The minimum optical phonon frequency, elastic constant C33, elastic constant C11 and bulk modulus shown below for 9 crystals that contain cadmium were calculated with MACE-MPA-0, with every run done in MACE.

<table>
<tr><th>crystal</th><th>min. optical phonon at Γ (cm⁻¹)</th><th>C33 (GPa)</th><th>C11 (GPa)</th><th>bulk modulus (GPa)</th></tr>
<tr><td>GdCdHg (P6_3/mmc)</td><td>26</td><td>67.66</td><td>121.0</td><td>55.51</td></tr>
<tr><td>CaZnCd2O4 (P3m1)</td><td>46</td><td>104.38</td><td>122.4</td><td>89.34</td></tr>
<tr><td>HfTiCd2O6 (R3)</td><td>60</td><td>150.13</td><td>209.4</td><td>110.85</td></tr>
<tr><td>Li6CdO4 (P4_2/nmc)</td><td>70</td><td>160.21</td><td>132.9</td><td>80.92</td></tr>
<tr><td>Zn2Cd2SO3 (P4/mmm)</td><td>-155</td><td>130.85</td><td>189.0</td><td>99.70</td></tr>
<tr><td>Mg2Zn3CdSe6 (P3m1)</td><td>26</td><td>91.95</td><td>76.5</td><td>49.34</td></tr>
<tr><td>Ti12TlCd2Sn (P-6m2)</td><td>65</td><td>195.76</td><td>142.6</td><td>109.97</td></tr>
<tr><td>Cd4Te2SeS (P3m1)</td><td>23</td><td>68.97</td><td>55.6</td><td>37.79</td></tr>
<tr><td>Mg4CdO5 (I4/m)</td><td>152</td><td>233.73</td><td>244.9</td><td>142.29</td></tr>
</table>

Of all the crystals in the table, Mg4CdO5 has the highest minimum optical phonon frequency (152 cm⁻¹) and Zn2Cd2SO3 has the lowest minimum optical phonon frequency (-155 cm⁻¹). Where the minimum optical phonon frequency is higher, the elastic constant C33 is usually higher too. GdCdHg goes against the trend when set beside Zn2Cd2SO3. Its minimum optical phonon frequency is higher, 26 cm⁻¹ against -155 cm⁻¹, while its elastic constant C33 is lower, 67.66 GPa against 130.85 GPa. Among the crystals that contain zinc, 3 in number, the mean minimum optical phonon frequency is -28 cm⁻¹, against 66 cm⁻¹ among the others. The phonon frequencies below include negative numbers. These are the usual way of writing imaginary frequencies, and their presence means that this form of the structure is not stable. Some of the crystals considered here exist only on paper, and calculations like these do not show which of them can be made.